Computed effective hole mass, density and mean nearest-neighbour distance for a set of crystals of three elements

Below are 14 crystals of three elements with their effective hole mass, density and mean nearest-neighbour distance. Every value comes from an HSE06 calculation in the unnamed code.

\begin{tabular}{lrrr}
\hline
crystal & hole mass (mₑ) & density (g/cm³) & mean nearest-neighbour distance (Å) \\
\hline
Si3Sn3N8 (Imm2) & 0.72 & 6.19 & 1.89 \\
TiSiC2 (P-4m2) & 1.26 & 3.56 & 1.94 \\
Ge3Sn3N8 (Imm2) & 0.74 & 7.11 & 1.99 \\
Y3NbO7 (Cmcm) & 1.84 & 5.48 & 2.08 \\
Sc2AlN3 (I4/mmm) & 0.35 & 4.22 & 2.08 \\
TaAgO3 (cubic perovskite) & 1.51 & 9.02 & 2.14 \\
SrSnO3 (Pnma) & 1.80 & 6.41 & 2.15 \\
SrPbO3 (I4/mcm) & 0.54 & 7.80 & 2.23 \\
YIn3C3 (P6\_3/mmc) & 0.23 & 6.89 & 2.31 \\
GaAlP2 (P3m1) & 0.34 & 3.22 & 2.37 \\
MgZnSe2 (R3m) & 0.42 & 4.16 & 2.50 \\
Bi2SeO2 (I4/mmm) & 0.46 & 9.55 & 2.50 \\
GaAlSb2 (P3m1) & 0.15 & 4.85 & 2.66 \\
Li9BiSb2 (Immm) & 0.26 & 4.03 & 2.83 \\
\hline
\end{tabular}

As a rule, though not without exceptions, a larger effective hole mass goes with a smaller mean nearest-neighbour distance in this table. The tendency does not hold for SrSnO3 and Si3Sn3N8. The effective hole mass of SrSnO3 is larger (1.80 mₑ against 0.72 mₑ), but its mean nearest-neighbour distance is larger (2.15 Å against 1.89 Å). Averaged over the 5 crystals that contain oxygen, the effective hole mass is 1.23 mₑ. For the remaining crystals it is 0.50 mₑ.